### Comparison of sheets that contain molybdenum by minimum direct gap and layer spacing

The table lists minimum direct gap and layer spacing for 14 sheets that contain molybdenum, calculated with rev-vdW-DF2 in Quantum ESPRESSO 7.5.

```
crystal                         form  minimum direct gap (eV)  layer spacing (Å)
MoSiH4N2                    2 layers                      2.0              4.591
WMoS4                       2 layers                      1.7              6.180
MoS2                        4 layers                      1.7              6.187
WMoSe2S2                    2 layers                      0.9              6.396
Mo4Se5S3                    2 layers                      1.5              6.464
Mo2Se3S                     2 layers                      1.2              6.489
Mo4Se7S                     2 layers                      1.4              6.514
MoSe2     parallel, Se over a hollow                      1.5              6.554
WMoSe4                      2 layers                      1.3              6.564
WMoTeS3                     2 layers                      0.5              6.612
Mo3TeSe5                    2 layers                      1.2              6.669
MoTeSe       turned 180°, Te over Mo                      0.7              6.807
MoSeS         turned 180°, S over Se                      1.0              6.920
MoTe2        turned 180°, Te over Te                      1.1              7.798
```

Across the table, layer spacings and minimum direct gaps mostly move in opposite directions. Not every pair follows the rule. The layer spacing of WMoSe4 is larger than that of WMoSe2S2, 6.564 Å against 6.396 Å, yet its minimum direct gap, 1.3 eV, is larger than that of WMoSe2S2, 0.9 eV.